Here we look at 10 crystals that contain yttrium. For each one, the minimum optical phonon frequency, mean nearest-neighbour distance and maximum zone-centre phonon frequency without LO shift were computed with MACE-MPA-0, using MACE, and the results are collected in the table.

| crystal | structure | min. optical phonon at Γ (cm⁻¹) | mean nearest-neighbour distance (Å) | max. phonon at Γ, no LO shift (cm⁻¹) |
|---|---|---|---|---|
| Y3NbO7 | Cmcm | -102 | 2.117 | 865.8 |
| Sr2YSbO6 | I4/m | -88 | 2.158 | 729.6 |
| YNbCd2O6 | Cc | 53 | 2.075 | 713.6 |
| Y2ScTiO6 | I4/m | -193 | 2.064 | 694.3 |
| YSc2AlN4 | R-3m | 125 | 2.239 | 646.9 |
| YScGa2N4 | R3m | -138 | 2.210 | 582.8 |
| Y2GaInN4 | Pm | 76 | 2.123 | 581.6 |
| La2YScO6 | P-3m1 | -210 | 2.314 | 539.5 |
| La3YCl4O4 | I4mm | 49 | 2.588 | 509.9 |
| Y3Zn2Au | P4/mmm | 56 | 3.098 | 132.3 |

As a rough rule, crystals with a larger mean nearest-neighbour distance tend to have a lower maximum zone-centre phonon frequency without LO shift. The trend breaks for Y3NbO7 and Y2ScTiO6: Y3NbO7 has a larger mean nearest-neighbour distance (2.117 Å, against 2.064 Å for Y2ScTiO6), but the maximum zone-centre phonon frequency without LO shift of Y3NbO7 is higher, at 865.8 cm⁻¹ against 694.3 cm⁻¹. The same kind of deviation appears for YSc2AlN4 and Y2GaInN4. Although YSc2AlN4 has the larger mean nearest-neighbour distance of the two (2.239 Å versus 2.123 Å), its maximum zone-centre phonon frequency without LO shift is higher: 646.9 cm⁻¹ for YSc2AlN4 and 581.6 cm⁻¹ for Y2GaInN4. Scanning the mean nearest-neighbour distance column, you will find the largest value for Y3Zn2Au, at 3.098 Å, and the smallest for Y2ScTiO6, at 2.064 Å.

When you read this table, keep in mind that any phonon frequency listed as negative is really an imaginary frequency. If one appears, the structure is not stable in the form given here. Keep in mind that such calculations cannot show whether every one of these crystals can be made, and some are known only on paper.